The values in the following table, the minimum direct gaps of 15 crystals that contain germanium, were obtained from r2SCAN calculations in the unnamed code. The calculations use crystal structures that had already been relaxed with another method, r2SCAN+rVV10. Unlike the other columns, the mean atomic mass is not calculated but taken from the chemical formula.

```json
[
  {"crystal": "Ge2Sb4Te7Se", "structure": "Cm", "mean atomic mass (u)": 115, "minimum direct gap (eV)": 0.290},
  {"crystal": "GeBi2Se4", "structure": "R3m", "mean atomic mass (u)": 115, "minimum direct gap (eV)": 0.400},
  {"crystal": "Ga2GeSb2Se7", "structure": "P3m1", "mean atomic mass (u)": 84, "minimum direct gap (eV)": 0.581},
  {"crystal": "Ge3Sn5O8", "structure": "Imm2", "mean atomic mass (u)": 59, "minimum direct gap (eV)": 0.700},
  {"crystal": "Ga2GeSb2S7", "structure": "P3m1", "mean atomic mass (u)": 57, "minimum direct gap (eV)": 0.882},
  {"crystal": "Sc2GeSe4", "structure": "R3m", "mean atomic mass (u)": 68, "minimum direct gap (eV)": 0.913},
  {"crystal": "Ge2SeS", "structure": "Pm", "mean atomic mass (u)": 64, "minimum direct gap (eV)": 1.180},
  {"crystal": "Ge2Sn2Se3S", "structure": "Pm", "mean atomic mass (u)": 81, "minimum direct gap (eV)": 1.197},
  {"crystal": "GeS", "structure": "Pnma", "mean atomic mass (u)": 52, "minimum direct gap (eV)": 1.309},
  {"crystal": "HfTa2GeO8", "structure": "Pmm2", "mean atomic mass (u)": 62, "minimum direct gap (eV)": 1.536},
  {"crystal": "HfGeSn2O8", "structure": "Pmm2", "mean atomic mass (u)": 51, "minimum direct gap (eV)": 1.543},
  {"crystal": "GeSn3O4", "structure": "P4mm", "mean atomic mass (u)": 62, "minimum direct gap (eV)": 1.830},
  {"crystal": "GePS3", "structure": "Pc", "mean atomic mass (u)": 40, "minimum direct gap (eV)": 2.434},
  {"crystal": "HfTi2GeO8", "structure": "Pmm2", "mean atomic mass (u)": 40, "minimum direct gap (eV)": 2.829},
  {"crystal": "HfSi2GeO8", "structure": "Pmm2", "mean atomic mass (u)": 36, "minimum direct gap (eV)": 3.958}
]
```

Among these crystals, Ge2Sb4Te7Se has the smallest minimum direct gap, 0.290 eV, and HfSi2GeO8 the largest, 3.958 eV. Crystals with a larger minimum direct gap tend to have a lower mean atomic mass. Not every pair fits, however. Compared with Ge3Sn5O8, Ge2Sn2Se3S has the larger minimum direct gap, 1.197 eV against 0.700 eV, and still its mean atomic mass of 81 u is higher than the 59 u of Ge3Sn5O8. The 4 crystals that contain hafnium have a mean minimum direct gap of 2.466 eV, against 1.065 eV for the others.